## Crystals of space group P4/mmm that contain indium: Poisson's ratio, shear modulus and Debye temperature

Each of the 8 crystals of space group P4/mmm that contain indium in the table was calculated with PBEsol in Quantum ESPRESSO, and the table gives the resulting Poisson's ratio, shear modulus and Debye temperature.

```
crystal    Poisson's ratio  shear modulus (GPa)  elastic Debye temperature (K)
Sc3InN4               0.22               137.84                            730
InPt5P                0.37                67.83                            268
Sc2AlInN4             0.22               139.43                            750
ScAlIn2               0.27                39.17                            306
Sr2InSbO6             0.31                61.70                            440
ZrInN2                0.32                81.61                            465
ScInN2                0.24               121.11                            622
YSc2InN4              0.22               130.00                            671
```

On the whole, shear modulus and Debye temperature rise together in this table: where the shear modulus is higher, the Debye temperature is mostly higher too. The tendency does not hold for InPt5P and ScAlIn2. Although the shear modulus of InPt5P is higher (67.83 GPa compared with 39.17 GPa), its Debye temperature of 268 K is lower than the 306 K of ScAlIn2. Separating the table into crystals that contain nitrogen and those that do not gives mean shear moduli of 122.00 GPa for the 5 in the first group and 56.23 GPa for the rest.